## Results for crystals of 5 elements: band gap, mean nearest-neighbour distance and density

This table holds calculated band gap, mean nearest-neighbour distance and density for 14 crystals of 5 elements. The calculations used PBEsol and were run in VASP 6.6.1. Unlike the other columns, the mean atomic mass follows from the formula alone and needs no calculation.

```
crystal                 mean atomic mass (u)  band gap (eV)  mean nearest-neighbour distance (Å)  density (g/cm³)
CsAg2IBrCl (Pmmn)                      98.48           2.12                                 2.79             4.81
Cs2Ag4IBrCl4 (Pm)                      87.16           2.08                                 2.74             4.68
GaIn4Sb3AsP (Cm)                      100.02           0.00                                 2.59             5.52
MgCd7Te2Se2S4 (Pm)                     84.53           0.32                                 2.57             5.09
ZrTaWMoSi8 (P2)                        64.72           0.00                                 2.53             7.51
Ti2TaVSi6Ge2 (C2)                      53.45           0.00                                 2.52             6.35
Ti4Ni4Si2GeSn (Pm)                     56.15           0.00                                 2.41             6.74
Ca2Si2AsP2Cl3 (Cm)                     37.95           0.00                                 2.40             2.63
Zr3HfNb2C3N3 (Pm)                      59.67           0.00                                 2.24             8.51
Ba4ZrHf2TiO12 (P4/mmm)                 61.87           2.39                                 2.20             7.39
KLaZrTiO6 (F-43m)                      41.31           2.28                                 2.13             5.35
Sc6Al3GaB2N12 (P31m)                   25.42           2.24                                 1.86             3.66
Na2SnSbCO7 (P2_1/m)                    34.20           0.00                                 1.80             3.73
CaLiSnHO4 (P2_1)                       28.84           2.62                                 1.71             3.88
```

The largest mean nearest-neighbour distance in the table belongs to CsAg2IBrCl (2.79 Å), the smallest to CaLiSnHO4 (1.71 Å). The mean nearest-neighbour distance and the mean atomic mass tend to move together in this set: crystals with a larger mean nearest-neighbour distance usually have a higher mean atomic mass. Against this trend, Ti2TaVSi6Ge2 has a mean atomic mass of 53.45 u, which is lower than the 61.87 u of Ba4ZrHf2TiO12, although its mean nearest-neighbour distance of 2.52 Å is larger than the 2.20 Å of Ba4ZrHf2TiO12.